For this exercise we computed the formation energy and lattice parameter a of 10 crystals with the wurtzite structure with PBEsol, using SIESTA, and collected the results in the following table.

```
crystal  formation energy (eV/atom)  a (Å)
AlN                         −1.6389  3.119
BN                          −1.6095  2.552
ZrS                         −1.2691  3.474
CuF                         −0.8940  2.780
GaN                         −0.7515  3.195
SiC                         −0.2433  3.089
InN                         −0.1500  3.566
SiGe                         0.0340  3.925
GeSn                         0.0388  4.343
InSi                         0.4845  3.987
```

Of all the crystals here, InSi has the highest formation energy (0.4845 eV/atom), while AlN has the lowest (−1.6389 eV/atom). There is a general tendency in the table for the formation energy to increase as the lattice parameter a increases.

Not every pair follows the trend. Compare ZrS and SiC: the lattice parameter a is 3.474 Å for ZrS and 3.089 Å for SiC, while the formation energy is −1.2691 eV/atom and −0.2433 eV/atom, so here the formation energy is lower for the crystal whose lattice parameter a is larger. Another counterexample is found in AlN and CuF, since AlN has the larger lattice parameter a of the two (3.119 Å, compared with 2.780 Å for CuF) and yet its formation energy, −1.6389 eV/atom, is lower than the −0.8940 eV/atom of CuF. AlN and SiC have nearly equal lattice parameters a, 3.119 Å and 3.089 Å, yet quite different formation energies, −1.6389 eV/atom and −0.2433 eV/atom. The series BN −1.6095 eV/atom, AlN −1.6389 eV/atom, GaN −0.7515 eV/atom, InN −0.1500 eV/atom shows that moving one element down its group does not shift the formation energy consistently in one direction. If we split the table into the 3 crystals that contain silicon and the remaining ones, the mean formation energy is 0.0917 eV/atom for the first group and −0.8963 eV/atom for the second.